Calculated mean nearest-neighbour distance, work function and surface energy of films that contain molybdenum

Below, 11 films that contain molybdenum are compared by their mean nearest-neighbour distance, work function and surface energy. Every entry is a calculated result, obtained with r2SCAN in VASP 6.6.1.

```json
[
  {"crystal": "TiMoN(110)", "crystal structure": "I4_1md", "film": "7.4 Å", "mean nearest-neighbour distance (Å)": 1.988, "work function (eV)": 3.5, "surface energy (J/m²)": 2.9},
  {"crystal": "Ti2VMoN2(100)", "crystal structure": "Imm2", "film": "4.0 Å", "mean nearest-neighbour distance (Å)": 1.977, "work function (eV)": 3.5, "surface energy (J/m²)": 1.9},
  {"crystal": "Zr3Ru2MoSi3(010)", "crystal structure": "Amm2", "film": "17.7 Å", "mean nearest-neighbour distance (Å)": 2.570, "work function (eV)": 3.9, "surface energy (J/m²)": 2.6},
  {"crystal": "WMo5(100)", "crystal structure": "C2/m", "film": "15.4 Å", "mean nearest-neighbour distance (Å)": 2.637, "work function (eV)": 4.1, "surface energy (J/m²)": 3.1},
  {"crystal": "HfMoN2(11-20)", "crystal structure": "P-6m2", "film": "7.3 Å", "mean nearest-neighbour distance (Å)": 2.114, "work function (eV)": 4.1, "surface energy (J/m²)": 2.4},
  {"crystal": "W3Mo4(110)", "crystal structure": "C2/m", "film": "4.3 Å", "mean nearest-neighbour distance (Å)": 2.479, "work function (eV)": 4.3, "surface energy (J/m²)": 3.3},
  {"crystal": "NbMo(110)", "crystal structure": "CsCl type", "film": "11.3 Å", "mean nearest-neighbour distance (Å)": 2.744, "work function (eV)": 4.5, "surface energy (J/m²)": 2.7},
  {"crystal": "MoSiC2(11-20)", "crystal structure": "R3m", "film": "9.3 Å", "mean nearest-neighbour distance (Å)": 1.894, "work function (eV)": 4.5, "surface energy (J/m²)": 2.0},
  {"crystal": "WMo2(110)", "crystal structure": "I4/mmm", "film": "11.1 Å", "mean nearest-neighbour distance (Å)": 2.665, "work function (eV)": 4.6, "surface energy (J/m²)": 3.2},
  {"crystal": "MoP(11-20)", "crystal structure": "WC type", "film": "4.8 Å", "mean nearest-neighbour distance (Å)": 2.400, "work function (eV)": 4.8, "surface energy (J/m²)": 2.3},
  {"crystal": "MoB2(11-20)", "crystal structure": "P6/mmm", "film": "4.5 Å", "mean nearest-neighbour distance (Å)": 1.939, "work function (eV)": 5.2, "surface energy (J/m²)": 2.3}
]
```

The surface energy and the mean nearest-neighbour distance tend to increase together. The tendency does not hold for W3Mo4(110) and NbMo(110): W3Mo4(110) has the higher surface energy, 3.3 J/m² against 2.7 J/m², but a smaller mean nearest-neighbour distance, 2.479 Å against 2.744 Å. The mean nearest-neighbour distance ranges from 1.894 Å for MoSiC2(11-20) to 2.744 Å for NbMo(110).